8 crystals of space group I4/mmm. Columns: elastic constant C44, mean nearest-neighbour distance and bulk modulus. Values calculated with LDA, run in SIESTA. Note on mean atomic mass: derived from the formula only.

\begin{tabular}{lrrrr}
\hline
crystal & C44 (GPa) & mean nearest-neighbour distance (Å) & mean atomic mass (u) & bulk modulus (GPa) \\
\hline
HfH2 & 44 & 2.015 & 60 & 166.7 \\
TiH2 & 20 & 1.881 & 17 & 160.0 \\
ZrH2 & 37 & 2.055 & 31 & 147.0 \\
VAl3 & 115 & 2.620 & 33 & 133.2 \\
Bi2SeO2 & 30 & 2.506 & 106 & 98.2 \\
Sn & 14 & 3.254 & 119 & 58.2 \\
SnPb2TeSe2 & 15 & 3.025 & 136 & 54.9 \\
Ba4Sb2O & 17 & 2.952 & 116 & 45.2 \\
\hline
\end{tabular}

Crystals with a higher mean atomic mass mostly have a lower elastic constant C44. Counterexample: mean atomic mass of HfH2 is higher than that of TiH2 (60 u, 17 u), yet the elastic constant C44 of HfH2 is higher (44 GPa, 20 GPa). Down the group, elastic constant C44 rises at each step: TiH2 20 GPa, ZrH2 37 GPa, HfH2 44 GPa. Of all entries, VAl3 has the highest elastic constant C44 and Sn the lowest (115 GPa and 14 GPa).